### Computed mean nearest-neighbour distance and Young's modulus of crystals that contain copper

For 17 crystals that contain copper, the mean nearest-neighbour distance and Young's modulus given here were obtained from calculations with EAM, performed in LAMMPS.

<table>
<tr><th>crystal</th><th>structure</th><th>mean nearest-neighbour distance (Å)</th><th>Young's modulus (GPa)</th></tr>
<tr><td>AlCuAu2</td><td>I-4m2</td><td>2.8054</td><td>100</td></tr>
<tr><td>Ni2CuAu5</td><td>P2/m</td><td>2.7029</td><td>100</td></tr>
<tr><td>CuAu2Pt3</td><td>C2/m</td><td>2.6988</td><td>135</td></tr>
<tr><td>NiCu2Ag</td><td>I-4m2</td><td>2.6579</td><td>57</td></tr>
<tr><td>Co3CuAg2</td><td>P3m1</td><td>2.5843</td><td>114</td></tr>
<tr><td>Co2Cu2Ag</td><td>C2/m</td><td>2.5742</td><td>87</td></tr>
<tr><td>AlCu3</td><td>Cu3Au type</td><td>2.5685</td><td>150</td></tr>
<tr><td>NiCu3Pt2</td><td>Cm</td><td>2.5289</td><td>137</td></tr>
<tr><td>Fe2CoCu</td><td>I4/mmm</td><td>2.5275</td><td>110</td></tr>
<tr><td>Ni3Cu4</td><td>I4/mmm</td><td>2.5206</td><td>163</td></tr>
<tr><td>Co2CuPt</td><td>Cm</td><td>2.5183</td><td>149</td></tr>
<tr><td>FeNi2Cu</td><td>P2/m</td><td>2.5134</td><td>168</td></tr>
<tr><td>Ni3Cu</td><td>Cu3Au type</td><td>2.5057</td><td>212</td></tr>
<tr><td>Co5NiCu2</td><td>P2/m</td><td>2.4999</td><td>170</td></tr>
<tr><td>Co2Ni3Cu2</td><td>R3m</td><td>2.4959</td><td>184</td></tr>
<tr><td>CoNi2Cu</td><td>R3m</td><td>2.4917</td><td>194</td></tr>
<tr><td>Co2Ni3Cu</td><td>Cm</td><td>2.4903</td><td>184</td></tr>
</table>

- A higher Young's modulus is, for the most part, accompanied by a smaller mean nearest-neighbour distance.
- One deviation concerns CuAu2Pt3 and Co2Cu2Ag. The Young's modulus is higher for CuAu2Pt3, at 135 GPa against 87 GPa, but the mean nearest-neighbour distance of CuAu2Pt3, 2.6988 Å, is larger than that of Co2Cu2Ag, 2.5742 Å.
- Another exception concerns AlCuAu2, whose Young's modulus of 100 GPa is higher than the 57 GPa of NiCu2Ag, while its mean nearest-neighbour distance of 2.8054 Å is nonetheless larger than the 2.6579 Å of NiCu2Ag.
- The values of the Young's modulus span the interval between 57 GPa, found for NiCu2Ag, and 212 GPa, found for Ni3Cu.
- A comparison of averages gives a mean Young's modulus of 86 GPa for the 3 crystals that contain silver, against 154 GPa for all other entries.